# Distance to the site's neighbours and change in volume per atom of point defects in crystals that contain lead

For 11 point defects in crystals that contain lead we computed the distance to the site's neighbours and change in volume per atom with PBE in SIESTA 5.4.2, and the results are collected in the table.

| crystal | crystal structure | defect | mean distance to neighbours (Å) | change in volume (%) |
|---|---|---|---|---|
| NbAlPb2O6 | P4/mmm | 16.7% F | 2.023 | 1.8 |
| TiNbPb2O6 | P4/mmm | 16.7% N | 2.234 | 6.3 |
| PbO2 | P4_2/mnm | F-doped, cell of 24 atoms | 2.402 | 1.4 |
| BaZr2PbO6 | Pmm2 | 8.33% Cl | 2.548 | 4.8 |
| NbCoPb | Imm2 | 12.5% Fe, +3% biaxial strain in the (110) plane | 2.646 | 0.3 |
| MgPbSeS | R3m | As-doped, cell of 28 atoms | 2.813 | 0.3 |
| PbS2 | Ibam | Al-doped, +1% biaxial strain in the (100) plane, cell of 24 atoms | 2.844 | 0.9 |
| Pb2SeS | P4/nmm | 12.5% P | 2.980 | -0.8 |
| La2PbS4 | I-42d | Au-doped, cell of 28 atoms | 3.037 | -0.2 |
| PbSe | I4/mmm | 25% Au, +1% biaxial strain in the (001) plane | 3.075 | -4.0 |
| SrCa2MgPb2 | Pmn2_1 | 12.5% Ga | 3.110 | -0.9 |

Most crystals with a larger distance to the site's neighbours show a smaller change in volume per atom, but this holds as a tendency rather than a rule. The tendency does not hold for Al-doped PbS2 and NbCoPb with 12.5% Fe. The distance to the site's neighbours of Al-doped PbS2 is larger, 2.844 Å compared with 2.646 Å, but its change in volume per atom, 0.9 %, is larger than that of NbCoPb with 12.5% Fe, 0.3 %. The mean distance to the site's neighbours is 2.302 Å among the 4 crystals that contain oxygen and 2.929 Å among the rest. SrCa2MgPb2 with 12.5% Ga has the largest distance to the site's neighbours in the table, at 3.110 Å, and NbAlPb2O6 with 16.7% F has the smallest distance to the site's neighbours, at 2.023 Å.